Results for films with (110) faces, ionisation energy, electron affinity and band gap

For 13 films with (110) faces, the ionisation energy, electron affinity and band gap were computed with HSE06 in VASP. The table shows them. The crystal structures had been relaxed with PBEsol before these calculations.

| crystal | crystal structure | film | ionisation energy (eV) | electron affinity (eV) | band gap (eV) |
|---|---|---|---|---|---|
| CdSnAs2(110) | I-42d | 6.5 Å | 5.3 | 4.58 | 0.75 |
| BP(110) | zinc blende | 16.0 Å | 5.9 | 4.78 | 1.16 |
| GaSb(110) | – | 9 Å, Sb at the surface | 4.9 | 3.71 | 1.18 |
| Pb2SeS(110) | P4/mmm | 12.0 Å | 4.6 | 3.09 | 1.54 |
| PbTe(110) | rock salt | 4.6 Å | 5.0 | 3.38 | 1.60 |
| PbS(110) | rock salt | 8.3 Å | 5.0 | 3.07 | 1.96 |
| CdS(110) | zinc blende | 8.3 Å | 6.6 | 3.89 | 2.74 |
| ZnSe(110) | zinc blende | 8.0 Å | 6.3 | 3.29 | 3.04 |
| ZnS(110) | zinc blende | 3.8 Å | 6.8 | 2.77 | 3.99 |
| ZrNF(110) | half-Heusler | 9.1 Å | 5.5 | 1.47 | 4.07 |
| RbI(110) | CsCl type | 12.3 Å | 5.6 | 1.44 | 4.19 |
| CsI(110) | CsCl type | 9.6 Å | 5.6 | 1.26 | 4.31 |
| SiO2(110) | – | 12 Å, O at the surface | 9.3 | 3.45 | 5.82 |

BP(110) has the largest electron affinity in the table (4.78 eV). The smallest electron affinity belongs to CsI(110) (1.26 eV). As a tendency, a larger electron affinity goes with a smaller band gap. SiO2(110) and PbS(110) go against this. The electron affinity of SiO2(110) is larger (3.45 eV against 3.07 eV), but its band gap is larger (5.82 eV against 1.96 eV).